Mean nearest-neighbour distance and density across crystals that contain tungsten

Below are mean nearest-neighbour distance and density of 17 crystals that contain tungsten. None of the values is measured. They were computed in SIESTA with LDA. Unlike the other columns, the mean atomic mass is taken from the formula.

<table>
<tr><th>crystal</th><th>mean nearest-neighbour distance (Å)</th><th>mean atomic mass (u)</th><th>density (g/cm³)</th></tr>
<tr><td>WMoO6 (P4/nmm)</td><td>1.82</td><td>46.97</td><td>5.732</td></tr>
<tr><td>Sr2WMoO8 (I-4)</td><td>1.91</td><td>48.59</td><td>5.809</td></tr>
<tr><td>ZnWO4 (P2/c)</td><td>1.87</td><td>52.20</td><td>8.198</td></tr>
<tr><td>V2WMoS8 (Pmm2)</td><td>2.34</td><td>53.18</td><td>5.398</td></tr>
<tr><td>InCuW2O8 (P2)</td><td>1.89</td><td>56.17</td><td>8.326</td></tr>
<tr><td>BaW2PbO8 (I-4)</td><td>1.93</td><td>70.02</td><td>7.714</td></tr>
<tr><td>ReW2MoS8 (Pm)</td><td>2.39</td><td>75.53</td><td>7.304</td></tr>
<tr><td>TiWN (R3m)</td><td>2.07</td><td>81.90</td><td>11.611</td></tr>
<tr><td>TaNbW2As8 (Cm)</td><td>2.57</td><td>103.41</td><td>10.023</td></tr>
<tr><td>W2Se3S (C2/m)</td><td>2.46</td><td>106.11</td><td>9.202</td></tr>
<tr><td>In2W2PC (Amm2)</td><td>2.41</td><td>106.72</td><td>10.850</td></tr>
<tr><td>HfWSe4 (Pmn2_1)</td><td>2.57</td><td>113.04</td><td>8.851</td></tr>
<tr><td>W5Si3 (I4/mcm)</td><td>2.50</td><td>125.43</td><td>14.868</td></tr>
<tr><td>Hf2W2Te6SeS (Pm)</td><td>2.65</td><td>133.44</td><td>8.960</td></tr>
<tr><td>Pt3Ru3W2 (P-6m2)</td><td>2.69</td><td>157.02</td><td>18.424</td></tr>
<tr><td>Ta2RuW (Heusler)</td><td>2.73</td><td>161.70</td><td>17.173</td></tr>
<tr><td>Ta2NbW3 (Amm2)</td><td>2.72</td><td>167.72</td><td>17.199</td></tr>
</table>

The trend is positive. A higher mean atomic mass usually comes with a larger mean nearest-neighbour distance. Not every pair fits. For BaW2PbO8, the mean atomic mass is 70.02 u, higher than the 53.18 u of V2WMoS8. Its mean nearest-neighbour distance of 1.93 Å is smaller than the 2.34 Å of V2WMoS8. Another departure involves In2W2PC and TaNbW2As8. With 106.72 u, In2W2PC exceeds the 103.41 u of TaNbW2As8 in mean atomic mass. The mean nearest-neighbour distance of In2W2PC still does not follow. At 2.41 Å, it is smaller than the 2.57 Å of TaNbW2As8. The mean nearest-neighbour distance spans from 1.82 Å for WMoO6 to 2.73 Å for Ta2RuW. ZnWO4 and V2WMoS8 match closely in mean atomic mass (52.20 u, 53.18 u). They part clearly in mean nearest-neighbour distance (1.87 Å, 2.34 Å). These are calculated crystals. Some have not been made and exist only on paper. The calculations do not show which can be.